For 7 crystals of space group C2 the table gives band gap, Young's modulus and volume per atom, each value calculated at the LDA level with the unnamed code.

```
crystal,band gap (eV),Young's modulus (GPa),volume per atom (Å³)
In4SeS5,0.2,67,21.943
Mg5CdTe6,0.3,68,25.712
Zn2Cd4Te4SeS,0.5,49,28.206
Mg2ZnCd2HgTe6,0.9,41,31.673
LaScNb2O8,3.2,156,11.832
LaScTaNbO8,3.4,158,11.844
LaScTa2O8,3.6,149,11.868
```

If you sort by volume per atom, the Young's moduli tend to drop as you go, so a larger volume per atom mostly goes with a lower Young's modulus. The tendency does not hold for every pair. Mg5CdTe6 has the larger volume per atom (25.712 Å³ against 21.943 Å³ for In4SeS5), yet its Young's modulus of 68 GPa is higher than that of In4SeS5, at 67 GPa. If you split the table, the 3 crystals that contain lanthanum come to a mean Young's modulus of 154 GPa, and the rest to 56 GPa.